### Films that contain nitrogen: calculated electron affinity, ionisation energy and minimum direct gap

The following table reports calculated electron affinity, ionisation energy and minimum direct gap for 9 films that contain nitrogen, obtained with PBE+D4 in CP2K. Prior to these calculations, the crystal structures were relaxed with PBEsol.

```
crystal         crystal structure    film  electron affinity (eV)  ionisation energy (eV)  minimum direct gap (eV)
AlN(001)                rock salt  22.2 Å                     1.2                    4.77                     3.53
Si2N2O(010)                Cmc2_1  11.0 Å                     3.5                    6.60                     3.25
GaAl3N4(11-20)               P3m1   6.3 Å                     3.3                    5.88                     2.58
GaIn2As2N(100)               Imm2   3.8 Å                     3.7                    5.30                     1.66
GaAlN2(11-20)                P3m1   4.7 Å                     3.8                    5.44                     1.65
GaN(10-10)               wurtzite  11.0 Å                     4.0                    5.64                     1.63
In2AsN(11-20)                P3m1   3.9 Å                     3.7                    5.10                     1.43
Ga2PN(11-20)                  R3m   5.3 Å                     4.5                    5.17                     0.78
InAlN2(11-20)                P3m1   5.0 Å                     4.4                    5.13                     0.76
```

- The largest electron affinity in the table belongs to Ga2PN(11-20) (4.5 eV) and the smallest electron affinity to AlN(001) (1.2 eV).
- The electron affinity and the minimum direct gap are inversely correlated: where the electron affinity is larger, the minimum direct gap is usually smaller.
- Comparing GaAlN2(11-20) and In2AsN(11-20) shows a deviation from this behaviour, since GaAlN2(11-20) combines a larger electron affinity (3.8 eV against 3.7 eV) with a minimum direct gap that is larger (1.65 eV against 1.43 eV).